Results for crystals of four elements: band gaps

Calculations with TPSS in Quantum ESPRESSO 7.5 yield the band gaps of 15 crystals of four elements, which the table collects. Before these calculations, the structures were relaxed with PBE. The mean atomic mass requires no calculation of the crystal. It follows from the formula alone.

```
crystal,band gap (eV),mean atomic mass (u)
Ta2NbVSi2 (P3m1),0.0,94
Ta3Nb2VN6 (P31m),0.0,72
TaNb3C2N2 (Pmm2),0.0,64
VCo2Ni2Mo (C2),0.0,64
YScCoNi (Pmc2_1),0.0,63
CsLiTa2O6 (Amm2),2.9,60
RbLiTa2O6 (Amm2),2.7,55
Co2NiRuSi8 (C2/m),0.0,42
BaSrTi2O6 (Amm2),2.1,42
TiCoNiSi6 (I4mm),0.0,37
Li2TaCo3O8 (R-3m),1.1,36
YSc2Al2N5 (Immm),0.7,30
Li2NbCo3O8 (R-3m),1.0,29
YScSi2O7 (C2),5.0,27
Na7LiB4O10 (P1),4.1,17
```

Averaged over the 7 crystals that contain oxygen, the band gap is 2.7 eV. Over the remaining crystals it is 0.1 eV. On the whole, a higher mean atomic mass goes with a smaller band gap. Compare CsLiTa2O6 and YSc2Al2N5: the first has the higher mean atomic mass, 60 u against 30 u, but its band gap is larger, 2.9 eV against 0.7 eV.